This memo covers 8 point defects in crystals that contain mercury. Their change in volume per atom and distance to the site's neighbours come from CHGNet 0.3.0 calculations run in the chgnet package and are given in the table that follows.

\begin{tabular}{lrrrr}
\hline
crystal & crystal structure & defect & change in volume (\%) & mean distance to neighbours (Å) \\
\hline
Zn5HgTeS5 & P3m1 & Ga-doped, cell of 36 atoms & 0.333 & 2.345 \\
Mg3HgSe2S2 & P3m1 & 12.5\% As & 0.239 & 2.609 \\
CdHg2S3 & P3m1 & In-doped, cell of 24 atoms & -0.204 & 2.527 \\
HgAl2Se4 & C2 & 25\% Sn, +3\% biaxial strain in the (110) plane & 2.485 & 2.627 \\
LiHgP & R3m & In-doped, +3\% biaxial strain in the (111) plane, cell of 24 atoms & 0.076 & 2.615 \\
SrHg2Si2 & Imm2 & 25\% Al, −1.2\% biaxial strain in the (001) plane & 1.697 & 2.617 \\
ZnHgTeS & R3m & 14.3\% As & -1.727 & 2.476 \\
Mg2ZnCd2HgTe6 & C2 & Bi-doped, cell of 36 atoms & 1.232 & 2.995 \\
\hline
\end{tabular}

In most rows, a larger distance to the site's neighbours is paired with a larger change in volume per atom. Treat this as a tendency, not a rule. In-doped CdHg2S3 and Ga-doped Zn5HgTeS5 go against this tendency. The distance to the site's neighbours of In-doped CdHg2S3 (2.527 Å) is larger than that of Ga-doped Zn5HgTeS5 (2.345 Å), yet its change in volume per atom (-0.204 %) is smaller than the change in volume per atom of Ga-doped Zn5HgTeS5 (0.333 %). With almost equal distance to the site's neighbours, 2.627 Å for HgAl2Se4 with 25% Sn and 2.615 Å for In-doped LiHgP, the two crystals still differ clearly in change in volume per atom, at 2.485 % and 0.076 %.